The values of Young's modulus, elastic constant C44, elastic constant C12 and elastic constant C13 below were calculated, not measured. They cover 13 crystals of space group R-3m and were obtained with rigid-ion Morse in LAMMPS.

| crystal | Young's modulus (GPa) | C44 (GPa) | C12 (GPa) | C13 (GPa) |
|---|---|---|---|---|
| Mg5Zn2O7 | 260.28 | 100.71 | 106.06 | 100.8 |
| Zr3GeO8 | 339.01 | 233.95 | 191.70 | 236.2 |
| Co2Ni3O5 | 266.94 | 102.46 | 108.36 | 103.6 |
| Mg3ZnGe2O8 | 222.28 | 78.76 | 117.87 | 102.4 |
| ZrTiO4 | 263.61 | 226.31 | 169.14 | 222.1 |
| Mg3ZnSi2O8 | 255.46 | 95.86 | 121.54 | 110.6 |
| Mg3ZnSn2O8 | 133.14 | 43.80 | 113.60 | 88.0 |
| Mg3Zn2O5 | 263.83 | 101.81 | 107.73 | 101.9 |
| LiAlO2 | 268.61 | 77.45 | 146.62 | 81.4 |
| SrZn3O4 | 188.10 | 84.63 | 105.10 | 86.5 |
| TiSiO4 | 94.85 | 28.25 | 75.13 | 74.8 |
| MgCoO2 | 243.92 | 92.55 | 99.79 | 93.0 |
| Zn2Ni3O5 | 287.63 | 112.40 | 116.40 | 112.7 |

As a tendency, a higher elastic constant C13 goes with a higher elastic constant C44. The tendency does not hold for Mg3ZnGe2O8 and Mg5Zn2O7. Mg3ZnGe2O8 has a higher elastic constant C13 (102.4 GPa vs. 100.8 GPa). Its elastic constant C44 is nonetheless lower (78.76 GPa vs. 100.71 GPa). Each step down the group in Mg3ZnSi2O8 95.86 GPa, Mg3ZnGe2O8 78.76 GPa, Mg3ZnSn2O8 43.80 GPa brings a drop in the elastic constant C44. The highest elastic constant C44 belongs to Zr3GeO8. The lowest belongs to TiSiO4.